### Computed mean nearest-neighbour distance and maximum atomic spin moment for a set of films that contain palladium

Listed below are 12 films that contain palladium and their mean nearest-neighbour distance and maximum atomic spin moment, each computed in GPAW 26.7.0 with PBEsol.

| crystal | crystal structure | film | mean nearest-neighbour distance (Å) | max. spin moment of an atom (μB) |
|---|---|---|---|---|
| Mn2AgPdAs2(001) | P-4m2 | 19.5 Å | 2.614 | 3.91 |
| CeGa2Pd2(100) | P4/nmm | 4.2 Å | 2.602 | 0.85 |
| FePdRh2(110) | – | 8 Å, Fe at the surface | 2.579 | 3.11 |
| FePd(10-10) | NiAs type | 7.0 Å | 2.559 | 2.97 |
| NiPd(10-10) | – | 9 Å, Ni at the surface | 2.496 | 0.87 |
| Co3Pd2(0001) | – | 10 Å, Pd at the surface | 2.446 | 1.78 |
| Co2Pd(0001) | – | 12 Å, Pd at the surface | 2.428 | 1.78 |
| FeCoPd(110) | I4mm | 5.8 Å | 2.421 | 2.95 |
| Co4PdIr(110) | – | 7 Å, Ir at the surface | 2.418 | 1.85 |
| CoPd(11-20) | WC type | 4.0 Å | 2.392 | 2.04 |
| CoPdGe(100) | P4/nmm | 5.4 Å | 2.392 | 1.03 |
| Fe2CoPd(110) | P4/mmm | 3.8 Å | 2.387 | 2.87 |

The maximum atomic spin moments range from 0.85 μB for CeGa2Pd2(100) to 3.91 μB for Mn2AgPdAs2(001). No tendency linking the mean nearest-neighbour distance to the maximum atomic spin moment could be identified from these data. CoPdGe(100) and Fe2CoPd(110) have nearly the same mean nearest-neighbour distance (2.392 Å and 2.387 Å) but clearly different maximum atomic spin moments (1.03 μB and 2.87 μB).